For 7 crystals that contain magnesium, the minimum optical phonon frequency, mean nearest-neighbour distance and maximum zone-centre phonon frequency without LO shift given here come from CHGNet 0.3.0+D3(BJ) calculations run in the chgnet package.

```
crystal,min. optical phonon at Γ (cm⁻¹),mean nearest-neighbour distance (Å),"max. phonon at Γ, no LO shift (cm⁻¹)"
Mg2CdN2 (P-3m1),112,2.180,450.5
CaMg2N2 (P-3m1),113,2.207,431.6
Mg2PbN2 (P-3m1),-67,2.228,444.4
SrMg2N2 (P-3m1),126,2.262,465.4
MgZnSeS (P3m1),54,2.382,306.9
Mg2SeS (P3m1),23,2.473,317.4
MgI2 (CdI2 type),55,2.903,164.6
```

MgI2 has the largest mean nearest-neighbour distance in the table (2.903 Å), and Mg2CdN2 has the smallest mean nearest-neighbour distance (2.180 Å). The mean nearest-neighbour distance tends to run against the maximum zone-centre phonon frequency without LO shift: a higher maximum zone-centre phonon frequency without LO shift usually comes with a smaller mean nearest-neighbour distance. The tendency does not hold for SrMg2N2 and CaMg2N2. With a higher maximum zone-centre phonon frequency without LO shift (465.4 cm⁻¹ against 431.6 cm⁻¹), SrMg2N2 still has a larger mean nearest-neighbour distance (2.262 Å against 2.207 Å). Imaginary phonon frequencies appear in this table with a negative sign. A structure with such frequencies is not stable in this form.